### A table of band gap, electron affinity and mean nearest-neighbour distance for films that contain oxygen

For this table we took 9 films that contain oxygen and ran PBEsol calculations in the unnamed code to get their band gap, electron affinity and mean nearest-neighbour distance.

```
crystal,crystal structure,film,band gap (eV),electron affinity (eV),mean nearest-neighbour distance (Å)
SiO2(10-10),–,"7 Å, O at the surface",2.11,5.3,1.56
TiO2(001),–,"7 Å, O at the surface",1.57,4.7,1.92
Cu2O(111),Pn-3m,7.3 Å,0.61,4.3,1.83
LiInO2(100),I4_1/amd,4.3 Å,1.88,3.7,2.13
CdTiO3(10-11),R-3,4.3 Å,2.39,3.5,1.87
Y10Se2O13(100),–,"11 Å, Se at the surface",1.25,3.5,2.24
AlBiO3(11-20),R-3,10.1 Å,2.56,3.3,1.92
Sc2O3(100),C2/m,11.3 Å,3.72,2.8,2.04
HfSiO4(100),Pmn2_1,8.9 Å,3.20,2.5,1.79
```

- Crystals whose band gap was larger usually had an electron affinity that was smaller, with some exceptions.
- Take SiO2(10-10) and Y10Se2O13(100). SiO2(10-10) had a larger band gap (2.11 eV vs. 1.25 eV) but a larger electron affinity (5.3 eV vs. 3.5 eV), which went against the trend.
- Of all the crystals, SiO2(10-10) had the largest electron affinity, 5.3 eV, and HfSiO4(100) had the smallest electron affinity, 2.5 eV.